Calculated band gap and effective electron mass for crystals that contain selenium

Here are 9 crystals that contain selenium with their band gap and effective electron mass. The values come from r2SCAN+D3(BJ) calculations run in VASP 6.6.1. The atomic positions and cells were relaxed with PBE+D3(BJ) first, and the calculations here were run on those structures. The mean atomic mass is taken from the formula, not from any of the calculations.

| crystal | structure | mean atomic mass (u) | band gap (eV) | electron mass (mₑ) |
|---|---|---|---|---|
| In4Te2SeS | Cm | 103.2 | 0.498 | 0.10 |
| In4Se3S | R3m | 91.0 | 0.621 | 0.10 |
| In2SeS | P-1 | 85.2 | 1.063 | 0.27 |
| Sn5Se7S3 | Cm | 82.8 | 0.874 | 0.32 |
| GeSn2Se4S2 | Cm | 76.7 | 0.468 | 0.30 |
| Al2Ga5InSe8 | P3m1 | 71.8 | 1.251 | 0.55 |
| GeSnSe2S2 | P2/m | 68.9 | 0.490 | 0.44 |
| GeSnSeS3 | Pm | 61.1 | 0.726 | 0.47 |
| Al4Te2SeS | P31m | 59.3 | 1.149 | 0.55 |

Averaged over the 4 crystals that contain indium, the effective electron mass is 0.26 mₑ, compared with 0.42 mₑ for the others. Broadly, the crystals with a larger effective electron mass are the ones with a lower mean atomic mass, though there are exceptions. One exception is Al2Ga5InSe8 compared with GeSnSeS3: the effective electron mass of Al2Ga5InSe8 is larger (0.55 mₑ against 0.47 mₑ), but its mean atomic mass is higher, at 71.8 u against 61.1 u.